Calculated maximum shift of a host atom, defect formation energy and outward shift of the neighbours of scandium vacancies in crystals that contain nitrogen

This table holds calculated maximum shift of a host atom, defect formation energy and outward shift of the neighbours for 18 scandium vacancies in crystals that contain nitrogen. The method is PET-OMat-S, the program UPET 0.3.1.

```
crystal      crystal structure                                      defect  max. shift of a host atom (Å)  defect formation energy (eV)  mean outward shift of neighbours (Å)
YSc2Al2InN6                 P1  Sc vacancy (site 2 of 2), cell of 35 atoms                          0.492                         9.033                                   0.3
Y3Sc2InN6                 P2/m                Sc vacancy, cell of 23 atoms                          0.242                         8.552                                   0.2
Sc3GeN2               P6_3/mmc  Sc vacancy (3-fold site), cell of 35 atoms                          0.212                         3.702                                   0.2
Y2Sc3N5                   R-3m  Sc vacancy (site 1 of 2), cell of 29 atoms                          0.185                         9.200                                   0.2
Y2ScAlN4                   R3m  Sc vacancy (site 2 of 2), cell of 47 atoms                          0.196                         8.521                                   0.2
Sc2InN3                   Immm                Sc vacancy, cell of 29 atoms                          0.169                         8.672                                   0.2
ScIn3N4                  Pm-3m                Sc vacancy, cell of 31 atoms                          0.163                         7.998                                   0.2
Sc4InN5                   C2/m  Sc vacancy (site 1 of 2), cell of 29 atoms                          0.163                         8.838                                   0.2
YSc2N3                   P-3m1                Sc vacancy, cell of 23 atoms                          0.152                         9.305                                   0.1
Sc3AlInN5                  R3m  Sc vacancy (site 3 of 3), cell of 29 atoms                          0.156                         8.703                                   0.1
Sc2AlIn2N5                Imm2  Sc vacancy (site 2 of 2), cell of 29 atoms                          0.186                         8.381                                   0.1
ScInN2                    R-3m                Sc vacancy, cell of 31 atoms                          0.139                         8.645                                   0.1
Sc8N5                     R-3m  Sc vacancy (site 3 of 4), cell of 51 atoms                          0.135                         4.767                                   0.1
Sc5Al3N8                  C2/m  Sc vacancy (site 2 of 3), cell of 31 atoms                          0.148                         8.294                                   0.1
Sc2GaInN4                 R-3m                Sc vacancy, cell of 31 atoms                          0.127                         8.204                                   0.1
Sc5GaN6                   C2/m  Sc vacancy (site 1 of 3), cell of 35 atoms                          0.178                         8.951                                   0.1
Sc4GaN5                   R-3m  Sc vacancy (site 2 of 2), cell of 39 atoms                          0.121                         8.691                                   0.1
ScAlInN3                  P3m1                Sc vacancy, cell of 23 atoms                          0.122                         8.272                                   0.1
```

The Sc vacancy in YSc2N3 has the highest defect formation energy, 9.305 eV, and the Sc vacancy in Sc3GeN2 the lowest, 3.702 eV. Sorting by defect formation energy leaves the maximum shift of a host atom without any clear pattern. For the Sc vacancy in YSc2Al2InN6, defect formation energy 9.033 eV and maximum shift of a host atom 0.492 Å, for the Sc vacancy in Y2Sc3N5, 9.200 eV and 0.185 Å: close in defect formation energy, clearly apart in maximum shift of a host atom.

The defects are neutral, and their energies refer to atoms exchanged with the pure elements.